**Calculated maximum atomic spin moment, work function and density of states near the Fermi level of films that contain iron**

Calculations with SIESTA at the LDA level furnish the maximum atomic spin moment, work function and density of states near the Fermi level of the 10 films that contain iron collected in the following table. The calculations start from structures that had been relaxed with PBEsol.

\begin{tabular}{lrrrrr}
\hline
crystal & crystal structure & film & max. spin moment of an atom (μB) & work function (eV) & DOS within 0.2 eV of the Fermi level (states/eV per atom) \\
\hline
FeNi2Pt(110) & Pmmm & 8.4 Å & 3.01 & 5.39 & 1.13 \\
Fe3Te4S2(010) & – & 9 Å, S at the surface & 0.00 & 5.10 & 0.69 \\
Fe3Te4Se2(010) & – & 9 Å, Se at the surface & 1.48 & 5.05 & 0.88 \\
FeCo2Ni(110) & P4/mmm & 5.2 Å & 2.89 & 4.79 & 1.44 \\
MnFeNiPd(110) & Pmm2 & 8.5 Å & 3.79 & 4.74 & 0.89 \\
MnFe3NiPt(110) & P4mm & 5.4 Å & 3.72 & 4.71 & 1.32 \\
AlFe3(110) & Fm-3m & 4.0 Å & 2.29 & 4.68 & 0.89 \\
Fe3Sn(110) & Fm-3m & 6.3 Å & 2.52 & 4.61 & 1.04 \\
NbFeCoSi(110) & F-43m & 6.2 Å & 0.02 & 4.31 & 0.86 \\
FeNiB(010) & Ima2 & 10.0 Å & 2.70 & 3.84 & 0.84 \\
\hline
\end{tabular}

In most cases, the crystal with the higher density of states near the Fermi level of a given pair is also the one with the larger maximum atomic spin moment. Compare FeCo2Ni(110) with MnFeNiPd(110): the density of states near the Fermi level is higher for FeCo2Ni(110) (1.44 states/eV per atom, against 0.89 states/eV per atom), whereas the maximum atomic spin moment is smaller (2.89 μB, against 3.79 μB).

The extremes of maximum atomic spin moment are found in MnFeNiPd(110) (3.79 μB) and Fe3Te4S2(010) (0.00 μB). Consider Fe3Te4Se2(010) and MnFeNiPd(110). Their densities of states near the Fermi level are nearly equal, 0.88 states/eV per atom against 0.89 states/eV per atom, whereas their maximum atomic spin moments, 1.48 μB against 3.79 μB, are not.